### Calculated densities of states near the Fermi level of crystals that contain copper

This table covers 12 crystals that contain copper. The columns give densities of states near the Fermi level, calculated with PBEsol in CP2K. The structures used here were not relaxed with the same method. They had been relaxed with PBE first. A note on the mass column. No calculation is needed for it. It comes from the chemical formula alone.

| crystal | structure | DOS within 0.2 eV of the Fermi level (states/eV per atom) | mean atomic mass (u) |
|---|---|---|---|
| La2CuRuSb4 | P-4m2 | 0.74 | 116.18 |
| Cu3Pt | Cu3Au type | 0.46 | 96.43 |
| Al5CuW2 | P4/mmm | 0.12 | 70.77 |
| Cu5Pd | C2/m | 0.30 | 70.69 |
| Ta2Al5Cu | P4/mmm | 0.51 | 70.04 |
| AlCuAg | Imm2 | 0.23 | 66.13 |
| Al2NiCuRu | I4mm | 0.54 | 55.45 |
| Al5CuMo2 | P4/mmm | 0.13 | 48.79 |
| Li4Cu2GeSb | P-4m2 | 0.21 | 43.66 |
| CuO | P4_2/mmc | 0.55 | 39.77 |
| Al2Cu | C2/m | 0.29 | 39.17 |
| MgZnCu2O4 | Pmmm | 0.36 | 35.10 |

Look at the density of states near the Fermi level and mean atomic mass columns side by side. No clear trend appears in this set. Which crystal has the highest density of states near the Fermi level? It is La2CuRuSb4, at 0.74 states/eV per atom. The lowest belongs to Al5CuW2, at 0.12 states/eV per atom.

Keep in mind that not every crystal here has been made. Some exist only on paper, and the calculations cannot tell which.